For 10 indium-doped crystals, we calculated the substitution energy and density of states near the Fermi level with PBEsol in VASP 6.6.1, and the results are listed in the table.

\begin{tabular}{lrrrr}
\hline
crystal & crystal structure & defect & substitution energy (eV) & DOS within 0.4 eV of the Fermi level (states/eV per atom) \\
\hline
Mn2CrTe3 & C2/m & In-doped, cell of 24 atoms & 0.382 & 0.6 \\
PdTe & NiAs type & In-doped, cell of 32 atoms & 0.804 & 0.5 \\
LaPt2Si2 & Cmme & In-doped, cell of 30 atoms & 1.007 & 0.5 \\
PtBi2 & P31m & In-doped, cell of 27 atoms & 0.054 & 0.4 \\
Li2ZnPd4Sn & R-3m & In-doped, cell of 32 atoms & -0.214 & 0.4 \\
NiSi2 & fluorite & In-doped, cell of 24 atoms & 1.087 & 0.3 \\
Li2Si & R-3m & In-doped, cell of 24 atoms & 0.363 & 0.2 \\
AlCu & C2/m & In-doped, cell of 30 atoms & 0.915 & 0.2 \\
Ge7C & P3m1 & In-doped, cell of 32 atoms & 1.023 & 0.2 \\
BaLaCuBO5 & P4bm & In-doped, cell of 36 atoms & -1.036 & 0.0 \\
\hline
\end{tabular}

Of all the crystals listed, In-doped NiSi2 has the highest substitution energy (1.087 eV) and In-doped BaLaCuBO5 the lowest (-1.036 eV). Sorting the table by substitution energy does not put the density of states near the Fermi level in any recognisable order. A similar substitution energy does not mean a similar density of states near the Fermi level. For In-doped LaPt2Si2 the values are 1.007 eV and 0.5 states/eV per atom, for In-doped Ge7C they are 1.023 eV and 0.2 states/eV per atom. The defect energies assume neutral defects and atoms exchanged with the pure elements.